# The Grüneisen parameter, mean nearest-neighbour distance and maximum zone-centre phonon frequency without LO shift of crystals that contain titanium from calculation

This table holds calculated Grüneisen parameter, mean nearest-neighbour distance and maximum zone-centre phonon frequency without LO shift for 11 crystals that contain titanium. The calculations used PBEsol and were run in VASP.

\begin{tabular}{lrrrr}
\hline
crystal & structure & Grüneisen parameter at 300 K & mean nearest-neighbour distance (Å) & max. phonon at Γ, no LO shift (cm⁻¹) \\
\hline
HfTi2CN2 & I4/mmm & 2.024 & 2.11 & 654 \\
Ti2PtW & P4/mmm & 1.854 & 2.70 & 284 \\
TiAl4 & I4/mmm & 1.746 & 2.79 & 305 \\
HfTi2N3 & I4/mmm & 1.726 & 2.09 & 621 \\
Ba2HfTiO6 & Fm-3m & 1.723 & 2.17 & 789 \\
TiNbC2 & P4/mmm & 1.711 & 2.19 & 621 \\
TiSiSe & P4/nmm & 1.584 & 2.57 & 403 \\
Ti3PbB & Pm-3m & 1.450 & 2.33 & 667 \\
TiNbC2 & P-6m2 & 1.048 & 2.10 & 662 \\
ZrTiO4 & I4\_1/amd & 0.667 & 1.85 & 899 \\
TiSi2C3 & I-4m2 & 0.609 & 1.92 & 820 \\
\hline
\end{tabular}

The largest Grüneisen parameter in the table belongs to HfTi2CN2 (2.024), the smallest to TiSi2C3 (0.609). The Grüneisen parameter and the maximum zone-centre phonon frequency without LO shift tend to move in opposite directions in this set. The tendency does not hold for HfTi2CN2 and TiSiSe. With 2.024 against 1.584, HfTi2CN2 has the larger Grüneisen parameter, but its maximum zone-centre phonon frequency without LO shift, 654 cm⁻¹, is higher than that of TiSiSe, 403 cm⁻¹. For TiAl4 the maximum zone-centre phonon frequency without LO shift is 305 cm⁻¹ and for Ba2HfTiO6 it is 789 cm⁻¹, a clear difference, even though their Grüneisen parameter values, 1.746 and 1.723, are nearly the same.